Crystals of space group C2/m: formation energy and volume per atom

The table lists the formation energy and volume per atom of 14 crystals of space group C2/m. The values were calculated with PET-OMAD-S in UPET 0.3.1. The mean atomic mass was not computed in the calculations. It is derived from the formula.

| crystal | mean atomic mass (u) | formation energy (eV/atom) | volume per atom (Å³) |
|---|---|---|---|
| ZrTiN2 | 42 | −1.908 | 10.617 |
| Ta4WC5 | 97 | −0.512 | 10.810 |
| LuScN2 | 62 | −1.842 | 11.916 |
| Sc3BiN4 | 50 | −1.303 | 12.471 |
| MgSnC2N4 | 28 | −0.240 | 13.172 |
| IrRu | 147 | −0.023 | 13.656 |
| Pd2Pt3 | 160 | −0.041 | 14.772 |
| Cu3Au4PdSn4 | 130 | −0.182 | 17.882 |
| Na2Ag4S3 | 64 | −0.421 | 19.600 |
| Ba3SrLi4P4 | 54 | −0.941 | 23.986 |
| PdBi2 | 175 | −0.272 | 24.765 |
| Mg3BiSb | 81 | −0.309 | 26.597 |
| InTe | 121 | −0.280 | 29.887 |
| BaSrMg4Sb4 | 81 | −0.772 | 30.602 |

- Of the crystals in the table, IrRu has the highest formation energy, at −0.023 eV/atom. ZrTiN2 has the lowest, at −1.908 eV/atom.
- The formation energy and the mean atomic mass tend to rise together. A higher formation energy usually goes with a higher mean atomic mass.
- MgSnC2N4 and BaSrMg4Sb4 are an exception. MgSnC2N4 has the higher formation energy (−0.240 eV/atom against −0.772 eV/atom). Yet its mean atomic mass is lower, at 28 u against 81 u.
- The mean formation energy is −1.323 eV/atom for the 4 crystals that contain nitrogen. It is −0.375 eV/atom for the rest.

Not every crystal listed here is known to be possible to make. Calculations of this kind cannot decide this, and some of the crystals exist only on paper.